We calculated the formation energy and mean nearest-neighbour distance for 10 crystals of three elements with vdW-DF-cx in SIESTA, and the results are listed below.

```
crystal           structure  formation energy (eV/atom)  mean nearest-neighbour distance (Å)
HfMoC2                P-4m2                        0.03                               2.0562
MgSnO2                 P3m1                       -1.81                               2.0888
WMoS6                  Amm2                       -0.47                               2.2593
CsPbF3                  R3c                       -2.72                               2.5316
W4Te5S3                  Pm                       -0.28                               2.5921
TiAl2Ru               F-43m                       -0.56                               2.6544
HfAl2Ru               F-43m                       -0.48                               2.7326
Ag5Au4Sb3              P3m1                        0.06                               2.8691
NaCdSb               P4/nmm                       -0.32                               3.0527
CsPbI3     cubic perovskite                       -1.43                               3.4076
```

If you compare the mean nearest-neighbour distance with the formation energy, no clear pattern shows up in this table. The mean nearest-neighbour distance runs from 2.0562 Å for HfMoC2 up to 3.4076 Å for CsPbI3. For HfMoC2, the mean nearest-neighbour distance is 2.0562 Å and the formation energy is 0.03 eV/atom. For MgSnO2, the mean nearest-neighbour distance is close at 2.0888 Å, but the formation energy is clearly different at -1.81 eV/atom.